Calculated maximum shift of a host atom and maximum gap near the Fermi level for point defects in crystals that contain molybdenum

Using SIESTA 5.4.2 and LDA, the maximum shift of a host atom and maximum gap near the Fermi level were calculated for 8 point defects in crystals that contain molybdenum, as listed in the table below.

```
crystal    crystal structure                                             defect  max. shift of a host atom (Å)  max. gap near the Fermi level (eV)
Mo2TeSeS2               P3m1  Te-on-Mo antisite (next to 6 S), cell of 24 atoms                            0.2                                0.29
MoTeSe                 P-3m1                  Cu interstitial, cell of 25 atoms                            0.1                                0.24
Mo4TeSeS6                 Cm   Se-on-S antisite (site 4 of 6), cell of 24 atoms                            0.0                                0.44
WMoO4                  P-6m2                   O interstitial, cell of 25 atoms                            0.7                                0.50
WMo3Te8                 Pmm2                  Mo interstitial, cell of 25 atoms                            1.9                                0.25
MoSeS                  P-6m2                       Se vacancy, cell of 23 atoms                            0.1                                0.27
WMoSe4                 P-6m2                 Se-on-W antisite, cell of 24 atoms                            0.2                                0.26
Mo2SeS3                 P3m1                   F interstitial, cell of 25 atoms                            0.2                                0.47
```

Knowing the maximum shift of a host atom of a crystal in this table tells you little about its maximum gap near the Fermi level. For the 3 crystals that contain tungsten, the mean maximum shift of a host atom is 0.9 Å, while the other crystals average 0.1 Å. Of all the crystals listed, the Mo interstitial in WMo3Te8 comes out with the largest maximum shift of a host atom (1.9 Å), while the Se-on-S antisite in Mo4TeSeS6 has the smallest (0.0 Å).